This memo reports distance to the site's neighbours and substitution energy for 15 carbon-doped crystals. All values come from MACE-MPA-0+D3(BJ) calculations in MACE.

```
crystal  crystal structure                            defect  mean distance to neighbours (Å)  substitution energy (eV)
B12AsP                 R3m         C-doped, cell of 56 atoms                            1.774                      1.63
GaIn3N4               P3m1         C-doped, cell of 32 atoms                            2.140                      2.03
ZrCdN2                R-3m         C-doped, cell of 28 atoms                            2.332                      2.43
GaInN2                P3m1         C-doped, cell of 36 atoms                            2.066                      2.49
Si5GeN8                 Pm         C-doped, cell of 28 atoms                            1.797                      2.85
Sc2InN3              P-3m1         C-doped, cell of 24 atoms                            2.279                      2.86
Sr2BrN                R-3m         C-doped, cell of 28 atoms                            2.669                      3.26
Sc4InN5               C2/m         C-doped, cell of 30 atoms                            2.271                      3.38
YSc2N3                P2/m         C-doped, cell of 24 atoms                            2.339                      3.58
Sc3AlN4             I4/mmm         C-doped, cell of 32 atoms                            2.214                      3.64
Sc5AlN6               P2/m         C-doped, cell of 24 atoms                            2.244                      3.85
Al3NO3                R-3m         C-doped, cell of 28 atoms                            1.890                      4.01
BN                       –  C-doped, sheet, cell of 32 atoms                            1.474                      4.50
CdSe              wurtzite         C-doped, cell of 36 atoms                            2.237                      5.53
ZnS               wurtzite         C-doped, cell of 48 atoms                            2.032                      5.53
```

The distance to the site's neighbours ranges from 1.474 Å for C-doped BN up to 2.669 Å for C-doped Sr2BrN. Across the table, the distance to the site's neighbours and the substitution energy vary without a clear connection. C-doped Sc2InN3 and C-doped CdSe agree closely in distance to the site's neighbours at 2.279 Å and 2.237 Å, but their substitution energies of 2.86 eV and 5.53 eV are clearly apart. Defect energies refer to neutral defects, with atoms exchanged with the pure elements.